## Crystals that contain silicon: Young's modulus and mean nearest-neighbour distance

The following table gathers 9 crystals that contain silicon, together with their Young's modulus and mean nearest-neighbour distance as calculated at the SevenNet-l3i5 level in SevenNet 0.13.0.

| crystal | Young's modulus (GPa) | mean nearest-neighbour distance (Å) |
|---|---|---|
| HfZn2SiO6 (R3) | 87.9 | 1.893 |
| HfTiSi4 (Amm2) | 194.1 | 2.541 |
| PtSi (rock salt) | 52.7 | 2.541 |
| CuSi2P3 (Imm2) | 100.0 | 2.243 |
| CoNi4Si10 (I4/mmm) | 67.4 | 2.332 |
| SiO2 (rutile) | 439.2 | 1.775 |
| TaIr2MoSi2 (Pmc2_1) | 160.8 | 2.468 |
| Co2Ni3Si10 (R-3m) | 79.2 | 2.305 |
| PtIrSi2 (P2_1/m) | 96.5 | 2.407 |

If you compare the Young's modulus with the mean nearest-neighbour distance, you will not find a consistent pattern in this table.